Below are calculated band gaps for 14 crystals of space group Amm2. The method throughout is mBJ, and the code is VASP. The atomic positions and cell shapes used here were obtained earlier with PBEsol. Keep in mind that the mean atomic mass is fixed by the formula and is not an output of the calculations.

| crystal | band gap (eV) | mean atomic mass (u) |
|---|---|---|
| ZrHf3O8 | 5.615 | 63 |
| Na2TaNbO6 | 4.880 | 42 |
| Sr2ZrHfO6 | 4.794 | 54 |
| KScHf2O6 | 4.783 | 54 |
| Zr3SnO8 | 4.574 | 43 |
| Li2TaNbO6 | 4.451 | 38 |
| KLaHf2O6 | 3.846 | 63 |
| PbZrO3 | 3.726 | 69 |
| ZrHf2TiO8 | 3.726 | 52 |
| SrTi2PbO6 | 2.804 | 49 |
| CsRbAu2O4 | 2.762 | 85 |
| Hf2SnPbO6 | 2.643 | 78 |
| Si15Sn | 0.841 | 34 |
| Si15C | 0.461 | 27 |

Knowing the mean atomic mass of a crystal here does not tell you much about its band gap. Averaged over the 5 crystals that contain zirconium, the band gap is 4.487 eV, compared with 3.052 eV for the remaining ones. The band gap ranges from 0.461 eV for Si15C up to 5.615 eV for ZrHf3O8. Whether all of these crystals can be made is not something these calculations reveal. Some of them exist only on paper.